Below are the formation energy and volume per atom of 10 crystals that contain silicon. The values come from MACE-MPA-0 calculations done in MACE, not from measurement.

| crystal | structure | formation energy (eV/atom) | volume per atom (Å³) |
|---|---|---|---|
| Si3Sn | Fmm2 | 0.193 | 25.21 |
| Si3C | C2 | 0.427 | 15.41 |
| PdPtSi2 | Cc | -0.627 | 14.95 |
| SiGe3 | R3m | 0.011 | 22.48 |
| TaSiGe | Fdd2 | -0.336 | 15.31 |
| Co3NiRuSi10 | Imm2 | -0.432 | 13.49 |
| Si4Sn5Pb7 | P3m1 | 0.292 | 33.77 |
| HfSi2Ge4SnO16 | Cm | -2.207 | 9.95 |
| RuWSi | half-Heusler | -0.121 | 16.71 |
| ZrCo3Ni3Si6 | Cmm2 | -0.583 | 12.10 |

In most cases, the crystal with the higher formation energy also has the larger volume per atom. Compare Si3C and Si3Sn: Si3C has a higher formation energy, 0.427 eV/atom against 0.193 eV/atom, and still its volume per atom of 15.41 Å³ is smaller than the 25.21 Å³ of Si3Sn. Si4Sn5Pb7 has the largest volume per atom in the table, 33.77 Å³, and HfSi2Ge4SnO16 the smallest, 9.95 Å³. If we take only the 3 crystals that contain tin, the mean volume per atom is 22.98 Å³, compared with 15.78 Å³ for the remaining ones.